**Summary of minimum direct gaps for crystals of three elements**

For 15 crystals of three elements, the minimum direct gaps were calculated in GPAW with MS2, and the table collects the results. The geometries used here came from an earlier relaxation with HSE06. The mean atomic mass needed no calculation beyond the formula.

```
crystal,structure,minimum direct gap (eV),mean atomic mass (u)
GeSnSe4,I-4,1.984,85
NaAlTe2,I-42d,2.944,76
AlAgTe2,I-42d,1.592,98
KTaO3,R-3,4.892,54
KTaO3,cubic perovskite,3.009,54
KGaO2,R-3m,3.721,35
NaGaO2,R-3m,3.761,31
AlAuTe2,I-42d,0.678,120
CdGeP2,I-42d,1.346,62
KTaO3,Cmmm,3.088,54
AlAgSe2,I-42d,1.664,73
TiSnO4,I-4m2,3.207,38
TiSiO4,I-4m2,2.907,23
TiGeO4,I-4m2,3.129,31
LuYN2,P-3m1,0.764,73
```

The smallest minimum direct gap in the table belonged to AlAuTe2 (0.678 eV), the largest to KTaO3 (R-3) (4.892 eV). On the whole, the mean atomic mass fell as the minimum direct gap rose, though not in every case. This did not hold for KTaO3 (R-3) and TiSiO4. KTaO3 (R-3) had a larger minimum direct gap (4.892 eV, against 2.907 eV for TiSiO4), and yet its mean atomic mass was higher: 54 u against 23 u. GeSnSe4 and CdGeP2 likewise departed from the tendency. With 1.984 eV, GeSnSe4 had a larger minimum direct gap than CdGeP2, which had 1.346 eV, but the mean atomic mass of GeSnSe4 (85 u) was higher than that of CdGeP2 (62 u).